## Table: transverse speed of sound and formation energy for crystals that contain arsenic

Below are calculated transverse speed of sound and formation energy for 11 crystals that contain arsenic. The method throughout is PET-OMAD-S, and the code is UPET 0.3.1.

```
crystal        structure  transverse speed of sound (km/s)  formation energy (eV/atom)
Cd2As3P               C2                               1.9                       −0.05
In5Sb3As2           Imm2                               2.0                       −0.11
In2CdSnAs3P           P1                               2.2                       −0.13
GaIn3As3N             Pm                               2.3                       −0.10
Ga3In3Sb2AsP3         Cm                               2.3                       −0.17
Ga7Sb3AsP3            R3                               2.7                       −0.24
Al4Sb3As           P-43m                               2.7                       −0.18
Ga7As5P2             R3m                               2.8                       −0.33
Ta4As3P               C2                               2.8                       −0.70
Nb2As3P               Cm                               3.2                       −0.62
Al6As5P               Cm                               3.3                       −0.45
```

Of all the entries, Cd2As3P has the highest formation energy, at −0.05 eV/atom, and Ta4As3P has the lowest, at −0.70 eV/atom. The transverse speed of sound and the formation energy mostly move in opposite directions here, with a few crystals out of step. Take Al6As5P (transverse speed of sound 3.3 km/s, formation energy −0.45 eV/atom) and Ta4As3P (transverse speed of sound 2.8 km/s, formation energy −0.70 eV/atom). The first has the higher transverse speed of sound, but its formation energy is higher, which goes against the trend.